Calculations with PBE in ABINIT 10.8.3 were carried out for 7 point defects in crystals that contain nitrogen. The resulting distance to the site's neighbours, change in volume per atom and maximum gap near the Fermi level are summarized in the table.

```json
[
  {"crystal": "Si3N4", "crystal structure": "I-43d", "defect": "12.5% O", "mean distance to neighbours (Å)": 1.8246, "change in volume (%)": 1.9, "max. gap near the Fermi level (eV)": 3.04},
  {"crystal": "Al2GaInN4", "crystal structure": "R3m", "defect": "Sn-doped, cell of 32 atoms", "mean distance to neighbours (Å)": 2.1060, "change in volume (%)": 0.5, "max. gap near the Fermi level (eV)": 1.00},
  {"crystal": "Al5GaN6", "crystal structure": "Cm", "defect": "16.7% C", "mean distance to neighbours (Å)": 2.0050, "change in volume (%)": 2.6, "max. gap near the Fermi level (eV)": 2.36},
  {"crystal": "GaAlN2", "crystal structure": "P3m1", "defect": "12.5% C", "mean distance to neighbours (Å)": 2.0284, "change in volume (%)": 1.4, "max. gap near the Fermi level (eV)": 1.14},
  {"crystal": "Sc2GaN3", "crystal structure": "C2/m", "defect": "Hf-doped, cell of 24 atoms", "mean distance to neighbours (Å)": 2.2136, "change in volume (%)": 0.3, "max. gap near the Fermi level (eV)": 0.84},
  {"crystal": "GaN", "crystal structure": "wurtzite", "defect": "P-doped, cell of 36 atoms", "mean distance to neighbours (Å)": 2.2319, "change in volume (%)": 3.6, "max. gap near the Fermi level (eV)": 1.32},
  {"crystal": "InAlN2", "crystal structure": "P3m1", "defect": "Hg-doped, cell of 36 atoms", "mean distance to neighbours (Å)": 2.3469, "change in volume (%)": 2.6, "max. gap near the Fermi level (eV)": 0.59}
]
```

Crystals with a larger distance to the site's neighbours tend to have a smaller maximum gap near the Fermi level. An exception to this tendency is provided by P-doped GaN and Sn-doped Al2GaInN4: P-doped GaN has the larger distance to the site's neighbours of the two (2.2319 Å against 2.1060 Å), yet its maximum gap near the Fermi level (1.32 eV) is larger than that of Sn-doped Al2GaInN4 (1.00 eV). Values of the maximum gap near the Fermi level range from 0.59 eV for Hg-doped InAlN2 to 3.04 eV for Si3N4 with 12.5% O.